The following table contains the volume per atom, density, maximum zone-centre phonon frequency without LO shift and formation energy of 13 crystals of space group P3m1. These values were obtained by calculation with PET-MAD-S 1.6+D3(BJ), run in UPET 0.3.1.

| crystal | volume per atom (Å³) | density (g/cm³) | max. phonon at Γ, no LO shift (cm⁻¹) | formation energy (eV/atom) |
|---|---|---|---|---|
| Mg3CdSeS3 | 23.8 | 3.14 | 400.8 | -1.45 |
| Si3GeC4 | 10.6 | 4.00 | 896.0 | -0.18 |
| Zn2BrCl3 | 21.9 | 4.01 | 271.6 | -1.33 |
| Al3Sb2As | 26.9 | 4.12 | 361.5 | -0.31 |
| ScAl2Ga3As6 | 23.4 | 4.48 | 377.9 | -0.56 |
| Ga8Te2Se3S3 | 24.6 | 4.84 | 330.9 | -0.64 |
| HfSn3SeS7 | 23.3 | 4.99 | 370.1 | -0.88 |
| SiSnSe3S | 22.8 | 5.06 | 470.6 | -0.40 |
| MgPbSe2 | 31.8 | 5.09 | 280.7 | -0.91 |
| In4TeSe2S | 29.8 | 5.40 | 263.3 | -0.62 |
| CdPbSe2 | 33.3 | 5.96 | 176.5 | -0.56 |
| ZnPbSe2 | 29.4 | 6.07 | 210.0 | -0.58 |
| HgPbSe2 | 34.0 | 6.90 | 172.0 | -0.32 |

A lower maximum zone-centre phonon frequency without LO shift was usually found in the crystals whose volume per atom was larger. Compared with Zn2BrCl3, Mg3CdSeS3 had a larger volume per atom, 23.8 Å³ against 21.9 Å³, and yet a higher maximum zone-centre phonon frequency without LO shift, 400.8 cm⁻¹ against 271.6 cm⁻¹, contrary to the tendency. The maximum zone-centre phonon frequency without LO shift ranged from 172.0 cm⁻¹ for HgPbSe2 to 896.0 cm⁻¹ for Si3GeC4. Averaged over the 4 crystals that contain lead, the maximum zone-centre phonon frequency without LO shift was 209.8 cm⁻¹, and over the remaining ones 415.9 cm⁻¹. The series ZnPbSe2 210.0 cm⁻¹, CdPbSe2 176.5 cm⁻¹, HgPbSe2 172.0 cm⁻¹ differed only in one element, taken from successive rows of the same group, and showed a drop in maximum zone-centre phonon frequency without LO shift at each step. Not all of these crystals were necessarily accessible in practice. The calculations did not address this, and some structures were purely hypothetical.